Mean nearest-neighbour distance and surface energy across films that contain selenium

The table below lists the calculated mean nearest-neighbour distance and surface energy of 15 films that contain selenium. All values were obtained with MACE-MPA-0 in MACE 0.3.16.

| crystal | crystal structure | film | mean nearest-neighbour distance (Å) | surface energy (J/m²) |
|---|---|---|---|---|
| BaSe(110) | rock salt | 9.3 Å | 3.19 | 0.58 |
| Pb2SeS(110) | P4/mmm | 9.2 Å | 2.97 | 0.22 |
| SnPbTeSe(11-20) | R3m | 4.5 Å | 2.84 | 0.14 |
| SnPb2Se3(11-20) | P-3m1 | 8.6 Å | 2.84 | 0.19 |
| Sn4PbSe5(100) | I4/mmm | 4.2 Å | 2.80 | 0.12 |
| GaIn3Te2Se2(100) | C2 | 4.1 Å | 2.71 | 0.14 |
| Cd5SeS4(100) | Imm2 | 8.3 Å | 2.53 | 0.30 |
| MgSe(110) | zinc blende | 6.3 Å | 2.53 | 0.47 |
| Zn2CdSe3(010) | Imm2 | 12.5 Å | 2.49 | 0.30 |
| GaMo4Se8(001) | F-43m | 5.1 Å | 2.48 | 0.34 |
| PdSe2(100) | Pa-3 | 9.3 Å | 2.46 | 0.19 |
| InCuSe2(110) | I-42d | 8.1 Å | 2.45 | 0.35 |
| ZnHg2SeS2(11-20) | P3m1 | 4.2 Å | 2.43 | 0.10 |
| ZnCd2SeS2(11-20) | P3m1 | 4.1 Å | 2.42 | 0.20 |
| AlInCu2Se4(11-20) | P-3m1 | 5.9 Å | 2.40 | 0.19 |

Of all the entries, BaSe(110) shows the highest surface energy and ZnHg2SeS2(11-20) the lowest: 0.58 J/m² against 0.10 J/m². Knowing the surface energy of one of these crystals says little about its mean nearest-neighbour distance. The 3 crystals that contain tin have a mean surface energy of 0.15 J/m², the others one of 0.28 J/m².